For 13 point defects in crystals that contain lithium, I calculated the change in volume per atom, distance to the site's neighbours and maximum atomic spin moment with PBEsol in Quantum ESPRESSO, and the results are in the table below.

```
crystal       crystal structure                                            defect  change in volume (%)  mean distance to neighbours (Å)  max. spin moment of an atom (μB)
LiCl                  rock salt                        Pt-doped, cell of 32 atoms                  2.55                           2.6274                             0.609
LiVO3                       R-3                                            25% Pb                 13.87                           2.4864                             0.271
Li2O               antifluorite                        Hg-doped, cell of 48 atoms                  6.42                           2.3539                             0.129
Li2HfVO4                 P4/mmm                                            25% Ag                  5.67                           2.2898                             1.620
Li8SnO6                     R-3                                          6.25% Pb                 11.75                           2.2461                             0.117
LiVO2                    P4/mmm                        Pd-doped, cell of 32 atoms                  3.90                           2.1548                             1.161
Li2NbCo3O8               P6_3mc                        Sn-doped, cell of 28 atoms                  4.76                           2.0635                             0.283
LiF                      I4/mmm  6.25% O, −1.6% biaxial strain in the (001) plane                  0.89                           2.0284                             0.730
Li4H8Br3ClO4                 Pm                                            25% Ni                 −2.57                           2.0139                             0.875
Cs2LiInCl6                Fm-3m                                           16.7% O                 −5.41                           2.0022                             0.658
Li2MnN2                   P-3m1                         C-doped, cell of 45 atoms                  0.45                           1.9881                             2.463
Li2MnF5                    C2/c                        Pt-doped, cell of 32 atoms                  2.03                           1.9764                             3.139
LiAuO2                     C2/c                                            25% Co                 −4.84                           1.8124                             1.493
```

- There is a tendency for a larger change in volume per atom to come with a larger distance to the site's neighbours.
- Li8SnO6 with 6.25% Pb and Pt-doped LiCl go the other way. The change in volume per atom is 11.75 % for Li8SnO6 with 6.25% Pb and 2.55 % for Pt-doped LiCl, so larger for Li8SnO6 with 6.25% Pb, but the distance to the site's neighbours of Li8SnO6 with 6.25% Pb is smaller, 2.2461 Å against 2.6274 Å.
- LiVO3 with 25% Pb has the largest change in volume per atom in the table, at 13.87 %, and Cs2LiInCl6 with 16.7% O the smallest, at −5.41 %.
- Averaged over the 3 crystals that contain chlorine, the change in volume per atom comes to −1.81 %. For the rest it is 4.49 %.